For 13 crystals of space group P2/m, the table gives the longitudinal speed of sound, maximum zone-centre phonon frequency without LO shift and Young's modulus, as calculated with MACE-MPA-0 in MACE.

```
crystal     longitudinal speed of sound (km/s)  max. phonon at Γ, no LO shift (cm⁻¹)  Young's modulus (GPa)
HfTiV2N4                                  6.91                                 572.0                    295
Ru5Si3Ge2                                 6.77                                 342.3                    274
ZrHf3O8                                   6.44                                 744.8                    254
Al2CoCu                                   6.03                                 345.4                    151
AlInCu2O4                                 6.09                                 655.1                    139
Fe2CoNi                                   5.21                                 245.3                    137
Y4PClO4                                   5.89                                 460.5                    133
CrCoSn2                                   4.58                                 227.0                    131
In4Co7Au                                  4.40                                 235.0                    124
Cd4SiSnO8                                 5.35                                 722.0                    123
CoNi3Sn4                                  4.44                                 236.3                    113
Co2PtRuSi8                                5.82                                 356.4                     92
LiAu2Pt                                   3.26                                 311.5                     92
```

Range of the maximum zone-centre phonon frequency without LO shift: from 227.0 cm⁻¹ for CrCoSn2 to 744.8 cm⁻¹ for ZrHf3O8. The maximum zone-centre phonon frequency without LO shift tends to be higher where the longitudinal speed of sound is higher.

An exception: the longitudinal speed of sound of Ru5Si3Ge2 is higher than that of Cd4SiSnO8 (6.77 km/s against 5.35 km/s), but its maximum zone-centre phonon frequency without LO shift is lower (342.3 cm⁻¹ against 722.0 cm⁻¹). CrCoSn2 and LiAu2Pt also depart from the tendency: the longitudinal speed of sound of CrCoSn2, 4.58 km/s, is higher than that of LiAu2Pt, 3.26 km/s, but the maximum zone-centre phonon frequency without LO shift of CrCoSn2, 227.0 cm⁻¹, is lower than that of LiAu2Pt, 311.5 cm⁻¹. Though Al2CoCu and AlInCu2O4 differ little in longitudinal speed of sound (6.03 km/s against 6.09 km/s), their maximum zone-centre phonon frequencies without LO shift differ clearly (345.4 cm⁻¹ against 655.1 cm⁻¹).